I ran PBEsol calculations in VASP for 7 crystals of space group I-4 that contain sulfur, and the table gives the resulting volume per atom and band gap. Unlike the other columns, the mean atomic mass is taken from the formula rather than from any calculation.

| crystal | volume per atom (Å³) | band gap (eV) | mean atomic mass (u) |
|---|---|---|---|
| AlAsS4 | 23.3 | 1.4 | 38.36 |
| MgAu2SnS4 | 22.9 | 0.0 | 83.15 |
| CdCu2GeS4 | 19.5 | 0.4 | 55.05 |
| Cu2AgAsS4 | 19.1 | 0.0 | 54.77 |
| InCu2BS4 | 17.1 | 1.2 | 47.62 |
| GaCu2BS4 | 15.9 | 1.8 | 41.98 |
| AlCu2BS4 | 15.9 | 1.8 | 36.64 |

On the whole, the band gap runs against the mean atomic mass: where the mean atomic mass is higher, the band gap is usually smaller. An exception is CdCu2GeS4: its mean atomic mass (55.05 u) is higher than that of Cu2AgAsS4 (54.77 u), yet its band gap (0.4 eV) is larger than that of Cu2AgAsS4 (0.0 eV). A mean band gap of 1.6 eV is found for the 3 crystals that contain boron, compared with 0.4 eV for the remainder.

Measured band gaps are generally larger than those obtained with PBEsol.